### Calculated band gaps of crystals of space group R-3

For 19 crystals of space group R-3, the band gaps were calculated in Quantum ESPRESSO with LDA, and the table collects the results. The mean atomic mass was not a calculated result but followed from the formula.

| crystal | band gap (eV) | mean atomic mass (u) |
|---|---|---|
| La2GaInO6 | 3.59 | 55.8 |
| Ba6Na2TaBiO12 | 2.23 | 66.0 |
| PdPt2Te6 | 0.00 | 140.2 |
| Li2TaNbO6 | 2.91 | 38.4 |
| AuRuC2O6 | 0.00 | 41.8 |
| LiAsO3 | 3.68 | 26.0 |
| Sc3GaO6 | 4.16 | 30.1 |
| Li2HfMoO6 | 2.20 | 38.4 |
| Li2ZrMoO6 | 2.12 | 29.7 |
| VOF | 0.00 | 28.6 |
| VAuC2O6 | 0.00 | 36.8 |
| Li2NbVO6 | 1.40 | 25.4 |
| Sc2O3 | 4.14 | 27.6 |
| Li2NbSbO6 | 2.93 | 32.5 |
| Ba6Na2BiAsO12 | 2.01 | 61.2 |
| Al10CoMo | 0.00 | 35.4 |
| CaBe3O8 | 1.94 | 16.3 |
| ZnSiO3 | 4.24 | 28.3 |
| CrAuC2O6 | 1.12 | 36.9 |

The band gap and the mean atomic mass did not appear to be related in any clear way here.